### Crystals that contain strontium compared by shear modulus, static permittivity and maximum zone-centre phonon frequency without LO shift

For 8 crystals that contain strontium, we calculated the shear modulus, static permittivity and maximum zone-centre phonon frequency without LO shift with PBEsol, using the unnamed code. The results are collected in the table that follows.

| crystal | structure | shear modulus (GPa) | static relative permittivity | max. phonon at Γ, no LO shift (cm⁻¹) |
|---|---|---|---|---|
| Sr2HfTiO6 | Amm2 | 74.12 | 74.7 | 778.03 |
| SrZn2O3 | Immm | 57.36 | 25.9 | 579.70 |
| Sr2HfSiO6 | Fm-3m | 120.31 | 22.9 | 850.61 |
| Sr4GeSnO8 | C2/m | 71.33 | 19.3 | 770.11 |
| Sr2SiGeN4 | I-4 | 65.89 | 14.9 | 833.32 |
| Sr2Cu2SeSF2 | P4mm | 34.98 | 13.1 | 314.19 |
| SrZnF4 | Cmc2_1 | 26.66 | 11.9 | 467.22 |
| SrBi2O6 | P-31m | 35.84 | 11.7 | 560.03 |

No crystal here exceeds Sr2HfSiO6 in maximum zone-centre phonon frequency without LO shift, which reaches 850.61 cm⁻¹, and none falls below Sr2Cu2SeSF2, at 314.19 cm⁻¹. Crystals with a higher maximum zone-centre phonon frequency without LO shift tend to have a higher shear modulus as well.

Compare Sr2SiGeN4 and Sr2HfTiO6: the maximum zone-centre phonon frequency without LO shift is higher for Sr2SiGeN4 (833.32 cm⁻¹, against 778.03 cm⁻¹), while the shear modulus is lower (65.89 GPa, against 74.12 GPa). Of the crystals in the table, 5 contain oxygen. Their mean maximum zone-centre phonon frequency without LO shift is 707.70 cm⁻¹, against 538.24 cm⁻¹ for the others.